### Distance to the site's neighbours and change in volume per atom across a set of point defects in crystals that contain indium

The table below collects the distance to the site's neighbours and change in volume per atom of 10 point defects in crystals that contain indium, all of them calculated with revTPSS in VASP.

| crystal | crystal structure | defect | mean distance to neighbours (Å) | change in volume (%) |
|---|---|---|---|---|
| Zr2InC | P6_3/mmc | 25% Al | 3.187 | -1.31 |
| In2SeS2 | Cc | 25% Br | 2.993 | 7.40 |
| PaInRu2 | I4/mmm | 25% Sn, −0.8% biaxial strain in the (001) plane | 2.837 | 1.21 |
| In2AuSn2 | Aea2 | 25% Zn | 2.828 | -0.45 |
| Al5InSb6 | C222 | Hg-doped, cell of 24 atoms | 2.789 | 0.93 |
| InAlSb2 | P3m1 | Ge-doped, −1% biaxial strain in the (0001) plane, cell of 36 atoms | 2.738 | 0.10 |
| In6Ni5Ag | Pmmm | 16.7% Cd | 2.675 | -0.06 |
| GaInSb2 | R3m | 25% Zn, −1.5% biaxial strain in the (0001) plane | 2.611 | -1.97 |
| AlGa3InSb5 | R3m | Si-doped, cell of 30 atoms | 2.512 | -2.32 |
| Sc3In2N5 | C2/m | Ca-doped, cell of 30 atoms | 2.386 | 1.59 |

Of the crystals listed, In2SeS2 with 25% Br has the largest change in volume per atom, 7.40 %, and Si-doped AlGa3InSb5 the smallest, at -2.32 %. If one sets the change in volume per atom against the distance to the site's neighbours, no consistent pattern emerges for these crystals.